Calculations with PBEsol+D3(BJ) in GPAW 26.7.0 give the formation energy and band gap shown here. The set holds 12 crystals that contain indium. The calculations do not give the mean atomic mass. It follows directly from the formula.

| crystal | structure | formation energy (eV/atom) | band gap (eV) | mean atomic mass (u) |
|---|---|---|---|---|
| InAg2Au | P-3m1 | 0.0019 | 0.000 | 131.9 |
| GaInSb2 | P3m1 | −0.0100 | 0.000 | 107.0 |
| In2CdSnAs4 | I-42m | −0.0830 | 0.000 | 95.1 |
| AlIn2Sb2P | P3m1 | −0.0609 | 0.000 | 88.5 |
| In2AsP | Pmn2_1 | −0.1446 | 0.217 | 83.9 |
| GaInAs2 | P3m1 | −0.1654 | 0.000 | 83.6 |
| NaInSe2 | R-3m | −0.8213 | 1.012 | 73.9 |
| AlGaIn2As3P | Cm | −0.2235 | 0.628 | 72.8 |
| GaInP2 | P-4m2 | −0.2377 | 1.038 | 61.6 |
| AlIn2AsN2 | P3m1 | −0.1354 | 0.000 | 59.9 |
| NaInS2 | R-3m | −1.0570 | 1.819 | 50.5 |
| InBP2 | R3m | 0.1495 | 0.000 | 46.9 |

There is a tendency here. Crystals with a larger band gap mostly show a lower formation energy. In2AsP goes against this. Its band gap is larger than that of GaInAs2, 0.217 eV against 0.000 eV. Yet its formation energy is higher: −0.1446 eV/atom against −0.1654 eV/atom. Formation energy spans from −1.0570 eV/atom for NaInS2 to 0.1495 eV/atom for InBP2. So InBP2 has the highest formation energy and NaInS2 the lowest formation energy.